The following table collects the surface energy and density of states near the Fermi level for 12 films with (0001) faces. Every entry comes from a calculation with PBE in FLEUR.

```
crystal       crystal structure    film  surface energy (J/m²)  DOS within 0.2 eV of the Fermi level (states/eV per atom)
Zr(0001)                 P6/mmm   8.4 Å                    2.0                                                      1.388
Ti(0001)                 P6/mmm   4.7 Å                    2.5                                                      1.728
NbMo2(0001)           CdI2 type  11.2 Å                    3.1                                                      0.899
Ga3Ni2(0001)              P-3m1  14.8 Å                    1.4                                                      0.285
Li5Sn2(0001)               R-3m  13.2 Å                    0.7                                                      0.504
Cs(0001)                    hcp  13.2 Å                    0.1                                                      1.233
Cu(0001)                    hcp  10.6 Å                    1.3                                                      0.355
Mg3Au(0001)            P6_3/mmc  17.2 Å                    0.9                                                      0.338
Re(0001)               P6_3/mmc  11.2 Å                    2.7                                                      0.594
Pd(0001)                    hcp  18.5 Å                    1.3                                                      2.389
Al3Ni2(0001)              P-3m1  19.7 Å                    1.7                                                      0.261
Zn(0001)                    hcp   4.9 Å                    0.4                                                      0.293
```

Plotting surface energy against density of states near the Fermi level for this table would show a scatter without a clear trend.